Maximum gap near the Fermi level and maximum atomic spin moment of point defects in crystals that contain oxygen

For 12 point defects in crystals that contain oxygen I have put together the maximum gap near the Fermi level and maximum atomic spin moment below. None of these numbers are measured. They come from r2SCANh calculations run in VASP. The crystal structures themselves had been relaxed beforehand with a different method, r2SCAN.

| crystal | crystal structure | defect | max. gap near the Fermi level (eV) | max. spin moment of an atom (μB) |
|---|---|---|---|---|
| ScGa2InO6 | R3 | Ga vacancy (site 2 of 2), cell of 39 atoms | 2.689 | 0.6 |
| CdO | zinc blende | Cd vacancy, cell of 31 atoms | 0.422 | 0.3 |
| SnO2 | P4_2/mnm | Mn-doped, cell of 24 atoms | 2.211 | 3.0 |
| NiO | rock salt | H-doped, cell of 32 atoms | 1.753 | 1.7 |
| ZrO2 | P4_2/nmc | Cd-doped, cell of 48 atoms | 4.628 | 0.2 |
| Zr2HfTiO8 | Cmmm | P-doped, cell of 24 atoms | 1.551 | 0.3 |
| BeO | P4_2/mnm | H-doped, cell of 64 atoms | 5.549 | 0.1 |
| Ta2O5 | C2/c | O vacancy (site 2 of 3), cell of 27 atoms | 3.150 | 0.0 |
| Na2MgC2O6 | R-3 | Pb-doped, cell of 44 atoms | 2.965 | 0.2 |
| LiIO3 | P6_3 | Sn-doped, cell of 30 atoms | 3.128 | 0.2 |
| Zn2Ni3O8 | P6_3mc | Zn vacancy (4-fold site), cell of 25 atoms | 0.671 | 0.5 |
| LaAsO4 | I4_1/a | Sn-doped, cell of 24 atoms | 4.924 | 0.2 |

Of the crystals in the table, H-doped BeO has the largest maximum gap near the Fermi level (5.549 eV) and the Cd vacancy in CdO the smallest maximum gap near the Fermi level (0.422 eV). As a rough guide, the crystals whose maximum atomic spin moment is larger are mostly the ones whose maximum gap near the Fermi level is smaller. The tendency does not hold for Mn-doped SnO2 and the Cd vacancy in CdO. Although Mn-doped SnO2 has a larger maximum atomic spin moment (3.0 μB against 0.3 μB), its maximum gap near the Fermi level (2.211 eV) is larger than that of the Cd vacancy in CdO (0.422 eV).